# Calculated minimum optical phonon frequencies of crystals of space group I-4m2

The following values of minimum optical phonon frequencies were calculated for 6 crystals of space group I-4m2 with AM05, using SIESTA 5.4.2. The mean atomic mass in the table is taken from the chemical formula, not from the calculations.

```json
[
  {"crystal": "Zn5TeSe2S2", "mean atomic mass (u)": 67.66, "min. optical phonon at Γ (cm⁻¹)": 41},
  {"crystal": "Si2Ge3Pb", "mean atomic mass (u)": 80.21, "min. optical phonon at Γ (cm⁻¹)": 43},
  {"crystal": "GaIn4As4P", "mean atomic mass (u)": 85.97, "min. optical phonon at Γ (cm⁻¹)": 45},
  {"crystal": "Si2Ge3Sn", "mean atomic mass (u)": 65.46, "min. optical phonon at Γ (cm⁻¹)": 64},
  {"crystal": "Si5Ge", "mean atomic mass (u)": 35.51, "min. optical phonon at Γ (cm⁻¹)": 108},
  {"crystal": "TiSiO4", "mean atomic mass (u)": 23.32, "min. optical phonon at Γ (cm⁻¹)": 242}
]
```

In most cases, a higher minimum optical phonon frequency goes with a lower mean atomic mass. The tendency does not hold for GaIn4As4P and Zn5TeSe2S2. Although GaIn4As4P has the higher minimum optical phonon frequency, 45 cm⁻¹ compared with 41 cm⁻¹, its mean atomic mass of 85.97 u is higher than the 67.66 u of Zn5TeSe2S2.